Computed minimum direct gaps for crystals of three elements

The values in the table below are the minimum direct gaps of 7 crystals of three elements, calculated with ωB97X using VASP. The geometries come from an earlier relaxation with HSE06, not from these calculations. The column with the mean atomic mass needs no calculation, as it is fixed by the formula.

| crystal | structure | mean atomic mass (u) | minimum direct gap (eV) |
|---|---|---|---|
| Na3SbSe4 | I-43m | 63.3 | 6.713 |
| MgSc2O4 | R3m | 25.5 | 10.314 |
| Na3PSe4 | I-43m | 52.0 | 6.970 |
| CdHgS2 | R3m | 94.3 | 5.432 |
| Sc2ZnO4 | R3m | 31.3 | 9.699 |
| Na3AsSe4 | I-43m | 57.5 | 6.305 |
| Sc2CdO4 | R3m | 38.0 | 8.770 |

Of all the crystals in the table, MgSc2O4 has the largest minimum direct gap, at 10.314 eV, while CdHgS2 has the smallest, at 5.432 eV. The mean atomic mass and the minimum direct gap broadly run against each other here, so that a higher mean atomic mass usually comes with a smaller minimum direct gap.

Na3SbSe4 and Na3AsSe4 go against the trend. With a mean atomic mass of 63.3 u, Na3SbSe4 lies above Na3AsSe4 at 57.5 u, while its minimum direct gap is larger, at 6.713 eV against 6.305 eV. The 3 crystals that contain oxygen have a mean minimum direct gap of 9.594 eV, while the others average 6.355 eV. Take Na3PSe4 6.970 eV, Na3AsSe4 6.305 eV, Na3SbSe4 6.713 eV, where one element moves down its group and the rest stay the same. The minimum direct gap changes direction along the way.